For 15 films with (001) faces that contain tungsten, work function and surface energy were calculated with PBE using GPAW. The results are listed below.

```
crystal       crystal structure    film  work function (eV)  surface energy (J/m²)
PtW(001)                   Pmma   5.0 Å                 5.1                  2.059
WP(001)                    Pnma  12.5 Å                 4.8                  2.144
Ni4W(001)                  I4/m   7.1 Å                 4.8                  2.716
WMo(001)                   Imma  13.5 Å                 4.7                  3.039
NbWMo(001)                 Cmcm  11.4 Å                 4.5                  2.793
WGe2(001)                I4/mmm   8.3 Å                 4.5                  1.444
TaW2Si6(001)               Fmmm   6.9 Å                 4.5                  2.176
W2MoSi6(001)               C222   6.6 Å                 4.3                  2.057
CoWP(001)                  Pnma  13.5 Å                 4.3                  2.428
WMo2Si6(001)               C222   6.6 Å                 4.3                  1.986
Al12W(001)                 Im-3   3.8 Å                 4.2                  1.229
NbW2(001)                I4/mmm  14.5 Å                 4.1                  4.321
W(001)                      bcc  11.1 Å                 4.1                  4.014
W3Mo4(001)                 C2/m  15.7 Å                 3.8                  3.157
HfWO4(001)                 P2_1   5.2 Å                 2.5                  2.010
```

No clear link between work function and surface energy appears in these data.